**Minimum optical phonon frequency, elastic constant C11 and shear modulus of crystals of space group P-6m2 that contain copper from calculation**

Here I collect 12 crystals of space group P-6m2 that contain copper and give their minimum optical phonon frequency, elastic constant C11 and shear modulus, each calculated with MACE-MPA-0 using MACE.

```
crystal	min. optical phonon at Γ (cm⁻¹)	C11 (GPa)	shear modulus (GPa)
CuRu3	105	465.06	123
Co2NiCu	86	317.12	79
Al5CuRu4	54	237.66	74
Al2Ni3Cu	-75	286.53	63
Cu3Ru	79	251.15	58
Al3Ni2Cu3	30	211.07	54
Cu6PtIr	67	237.25	50
Cu6RhIr	68	228.21	49
GaInNi2Cu2	-55	214.08	37
Cu3Ag3Sn2	49	97.07	22
CdCu2Sn	89	81.34	15
InCuSn2	42	62.91	12
```

On the whole, the elastic constant C11 is higher where the shear modulus is higher, though not in every case. The tendency does not hold for Al3Ni2Cu3 and Cu6RhIr. The shear modulus of Al3Ni2Cu3 is 54 GPa and that of Cu6RhIr is 49 GPa, but the elastic constant C11 of Al3Ni2Cu3, 211.07 GPa, is lower than the 228.21 GPa of Cu6RhIr. The highest shear modulus in the table belongs to CuRu3, at 123 GPa, and the lowest to InCuSn2, at 12 GPa. A negative entry in this table of phonon frequencies stands for an imaginary frequency, and such a frequency tells us that the structure, as given, is not stable.